### Calculated formation energy, degree of spin polarisation near the Fermi level and maximum atomic spin moment of crystals of three elements

Given below are formation energy, degree of spin polarisation near the Fermi level and maximum atomic spin moment of 6 crystals of three elements, as calculated with PBEsol using GPAW. The mean atomic mass is given by the chemical formula alone and was not calculated.

| crystal | structure | formation energy (eV/atom) | mean atomic mass (u) | degree of spin polarisation (%) | max. spin moment of an atom (μB) |
|---|---|---|---|---|---|
| TiVO4 | Cmmm | −2.698 | 27.1 | 97.7 | 0.90 |
| FeCo3B4 | Cm | −0.433 | 34.5 | 12.3 | 0.50 |
| FePd6Pt | P4/mmm | −0.061 | 111.2 | 21.3 | 3.21 |
| CoNiCu | C2 | 0.095 | 60.4 | 72.1 | 1.66 |
| Fe3Mo3Sn2 | Amm2 | 0.140 | 86.6 | 1.4 | 2.24 |
| Fe4CoNi3 | I4/mmm | −0.023 | 57.3 | 25.3 | 2.46 |

Where the mean atomic mass is higher, the formation energy is usually higher as well. Compare FePd6Pt (mean atomic mass 111.2 u, formation energy −0.061 eV/atom) with CoNiCu (mean atomic mass 60.4 u, formation energy 0.095 eV/atom). FePd6Pt has the higher mean atomic mass, yet the lower formation energy. The highest formation energy is found for Fe3Mo3Sn2 (0.140 eV/atom), the lowest for TiVO4 (−2.698 eV/atom).